## Calculated formation energy and mean nearest-neighbour distance of crystals that contain tungsten

For 14 crystals that contain tungsten, the table gives the formation energy and mean nearest-neighbour distance as obtained from r2SCAN+D3(BJ) calculations carried out with GPAW 26.7.0.

| crystal | formation energy (eV/atom) | mean nearest-neighbour distance (Å) |
|---|---|---|
| NbW2MoS8 (Pmm2) | -1.09 | 2.41 |
| TaW3SeS7 (P3m1) | -1.02 | 2.43 |
| TiWSeS3 (P3m1) | -1.12 | 2.44 |
| TiWSe2S2 (P-6m2) | -1.03 | 2.48 |
| ZrWSeS3 (P3m1) | -1.18 | 2.51 |
| WSnSeS3 (P3m1) | -0.48 | 2.52 |
| WTeS (R3m) | -0.50 | 2.52 |
| W2TeSe2S (P3m1) | -0.55 | 2.52 |
| Nb2W2Se7S (Pm) | -0.83 | 2.53 |
| WSe2 (P6_3/mmc) | -0.63 | 2.53 |
| NbW3Se8 (Pmm2) | -0.71 | 2.53 |
| WTeS (P-6m2) | -0.47 | 2.57 |
| PtWTe4 (P2_1/m) | -0.19 | 2.69 |
| WTe2 (Pmn2_1) | -0.13 | 2.74 |

The highest formation energy in the table belongs to WTe2 (-0.13 eV/atom), the lowest to ZrWSeS3 (-1.18 eV/atom). If the crystals are compared in pairs, the one with the higher formation energy mostly has the larger mean nearest-neighbour distance too. An exception is found in TaW3SeS7 and ZrWSeS3, where the crystal with the higher formation energy, TaW3SeS7 (-1.02 eV/atom against -1.18 eV/atom), has the smaller mean nearest-neighbour distance, 2.43 Å against 2.51 Å. Among the entries, 5 crystals contain tellurium. Their formation energy averages -0.37 eV/atom, while the others average -0.90 eV/atom.